A survey of band gap and formation energy in crystals that contain zirconium

Listed below are 11 crystals that contain zirconium together with their band gap and formation energy, as calculated with PBE in VASP. Only the mean atomic mass is not a calculated quantity here. It is determined by the chemical formula.

| crystal | band gap (eV) | formation energy (eV/atom) | mean atomic mass (u) |
|---|---|---|---|
| ZrWTe4 (Pc) | 0.00 | -0.148 | 130.9 |
| Zr2MoSnTe8 (P2/m) | 0.00 | -0.440 | 118.2 |
| ZrHf2N2 (R3m) | 0.00 | -1.465 | 95.2 |
| Zr3Hf2TaN6 (P3m1) | 0.00 | -1.604 | 74.6 |
| Sr2ZrPbO6 (Pmm2) | 0.77 | -2.447 | 57.0 |
| Sr2ZrHfO6 (C2/m) | 3.75 | -3.360 | 54.1 |
| ZrNbN2 (P-6m2) | 0.00 | -1.407 | 53.0 |
| Sc2ZrPbO6 (P4/mmm) | 1.01 | -2.499 | 48.4 |
| Sr2ZrSnO6 (Fm-3m) | 3.94 | -2.766 | 48.1 |
| Y2ZrZnO6 (P2_1/c) | 2.81 | -3.075 | 43.0 |
| Sr3ZrTi2O9 (P4/mmm) | 1.76 | -3.179 | 39.6 |

For the 6 crystals that contain oxygen, the band gap averages 2.34 eV. The other crystals in the table average 0.00 eV. There is a general tendency for the formation energy to be lower where the band gap is larger. The tendency breaks down for Sr2ZrSnO6 and Sr3ZrTi2O9: Sr2ZrSnO6 has the larger band gap of the two (3.94 eV against 1.76 eV), yet its formation energy (-2.766 eV/atom) is higher than that of Sr3ZrTi2O9 (-3.179 eV/atom).

With PBE, calculated band gaps tend to be smaller than the measured ones.